Results for crystals that contain ruthenium: basal-plane product of resistivity and mean free path and Fermi velocity

Below you will find basal-plane product of resistivity and mean free path and Fermi velocity of 11 crystals that contain ruthenium. The numbers come from r2SCAN calculations run in the unnamed code. We did not relax the structures in this step. That had already been done with PBEsol.

| crystal | basal-plane product of resistivity and mean free path (×10⁻¹⁶ Ω m²) | mean Fermi velocity (×10⁵ m/s) |
|---|---|---|
| IrRu (P-3m1) | 4.90 | 5.6 |
| NbAlRu2 (P4/mmm) | 16.66 | 4.8 |
| TaNbRu2 (P4/mmm) | 8.15 | 4.3 |
| CuAg2Ru (P3m1) | 7.20 | 4.3 |
| CoRuSi2 (P4/mmm) | 10.11 | 4.1 |
| TiGaAgRu (I-4m2) | 9.49 | 4.0 |
| TiNbRu2 (P4/mmm) | 9.33 | 3.7 |
| TiAlAgRu (I-4m2) | 9.72 | 3.7 |
| TiTaRu2 (P4/mmm) | 11.32 | 3.6 |
| AlCuRu (I4mm) | 6.39 | 3.1 |
| Ti2CuRu (P4mm) | 10.70 | 2.9 |

Knowing the basal-plane product of resistivity and mean free path of a crystal here tells you little about its Fermi velocity. NbAlRu2 comes out on top for basal-plane product of resistivity and mean free path with 16.66 ×10⁻¹⁶ Ω m², while IrRu sits at the bottom with 4.90 ×10⁻¹⁶ Ω m².